The following table covers 9 manganese vacancies. The maximum atomic spin moment and outward shift of the neighbours given there were calculated in GPAW with PBEsol.

| crystal | crystal structure | defect | max. spin moment of an atom (μB) | mean outward shift of neighbours (Å) |
|---|---|---|---|---|
| MnSe2 | Pa-3 | Mn vacancy, cell of 23 atoms | 1.4 | 0.061 |
| MnBi2Te4 | – | Mn vacancy, sheet, cell of 27 atoms | 3.8 | 0.027 |
| MnB2 | P6/mmm | Mn vacancy, cell of 23 atoms | 2.2 | -0.038 |
| Cs2MnF6 | Fm-3m | Mn vacancy, cell of 35 atoms | 2.7 | -0.008 |
| Mn3Ga | I4/mmm | Mn vacancy (site 1 of 2), cell of 31 atoms | 2.6 | -0.019 |
| MnGaCo2 | Heusler | Mn vacancy, cell of 31 atoms | 2.6 | 0.003 |
| Mn3NiF8 | P2/m | Mn vacancy (site 2 of 2), cell of 23 atoms | 4.2 | 0.198 |
| MnAlGe | P4/nmm | Mn vacancy, cell of 23 atoms | 2.1 | -0.037 |
| MnZnTe2 | P-4m2 | Mn vacancy, cell of 31 atoms | 3.9 | -0.168 |

The outward shift of the neighbours ranges from -0.168 Å for the Mn vacancy in MnZnTe2 to 0.198 Å for the Mn vacancy in Mn3NiF8. In this table, the outward shift of the neighbours and the maximum atomic spin moment do not appear to be related in any clear way.